The table below lists the Fermi velocity and density of states near the Fermi level of 13 crystals with the bcc structure, all calculated with LDA (VWN) in FLEUR MaX-R8.1. The crystal structures used here had been relaxed beforehand with another method, PBE.

```
crystal  mean Fermi velocity (×10⁵ m/s)  DOS within 0.2 eV of the Fermi level (states/eV per atom)
Ni                                  2.4                                                       1.90
Tc                                  5.7                                                       1.44
In                                 14.4                                                       0.47
Ti                                  3.0                                                       2.29
Au                                 13.7                                                       0.30
Mo                                  7.8                                                       0.63
Fe                                  4.0                                                       1.00
Pd                                  4.6                                                       1.34
Li                                  8.2                                                       0.49
Hf                                  3.9                                                       1.87
W                                   8.1                                                       0.47
Pb                                 12.7                                                       0.61
Ru                                  3.6                                                       2.03
```

The density of states near the Fermi level is highest for Ti, at 2.29 states/eV per atom, and lowest for Au, at 0.30 states/eV per atom. If we order the crystals by Fermi velocity, the density of states near the Fermi level mostly decreases along the list, so a higher Fermi velocity tends to come with a lower density of states near the Fermi level. Tc and Fe go against this tendency. Tc has the higher Fermi velocity (5.7 ×10⁵ m/s against 4.0 ×10⁵ m/s), yet its density of states near the Fermi level is higher: 1.44 states/eV per atom against 1.00 states/eV per atom.